Calculated substitution energy and change in volume per atom of point defects in crystals that contain phosphorus

Using SevenNet-l3i5 in SevenNet, we calculate the substitution energy and change in volume per atom for each of 10 point defects in crystals that contain phosphorus. The table shows the values.

<table>
<tr><th>crystal</th><th>crystal structure</th><th>defect</th><th>substitution energy (eV)</th><th>change in volume (%)</th></tr>
<tr><td>Ga6PN5</td><td>Cm</td><td>O-doped, cell of 24 atoms</td><td>-1.36</td><td>1.8</td></tr>
<tr><td>Al3GaAs3P</td><td>R3m</td><td>Zn-doped, cell of 32 atoms</td><td>0.24</td><td>-0.1</td></tr>
<tr><td>Al2PN</td><td>P3m1</td><td>C-doped, cell of 36 atoms</td><td>2.38</td><td>0.3</td></tr>
<tr><td>ScAl2P3</td><td>P-6m2</td><td>C-doped, cell of 24 atoms</td><td>2.58</td><td>-3.7</td></tr>
<tr><td>Cu3PSe4</td><td>Pmn2_1</td><td>Mn-doped, cell of 32 atoms</td><td>-0.38</td><td>1.1</td></tr>
<tr><td>Ga2InAsP2</td><td>P3m1</td><td>S-doped, cell of 24 atoms</td><td>-0.33</td><td>0.6</td></tr>
<tr><td>Ga3As2P</td><td>Cm</td><td>Ge-doped, cell of 24 atoms</td><td>0.82</td><td>0.3</td></tr>
<tr><td>Li3PO4</td><td>Pmn2_1</td><td>S-doped, cell of 32 atoms</td><td>3.76</td><td>5.1</td></tr>
<tr><td>CaLiP</td><td>P-62m</td><td>In-doped, cell of 27 atoms</td><td>1.17</td><td>1.9</td></tr>
<tr><td>BPO4</td><td>I-4</td><td>Si-doped, cell of 30 atoms</td><td>0.76</td><td>2.6</td></tr>
</table>

O-doped Ga6PN5 gives the lowest substitution energy we find in this table, -1.36 eV, while S-doped Li3PO4 gives the highest substitution energy, 3.76 eV. For these crystals, the change in volume per atom tells us little about the substitution energy: the two show no clear relation. Averaged over the 4 crystals that contain gallium, the substitution energy is -0.16 eV, against 1.71 eV for the remaining crystals.

The defects are neutral, and their energies refer to atoms exchanged with the pure elements.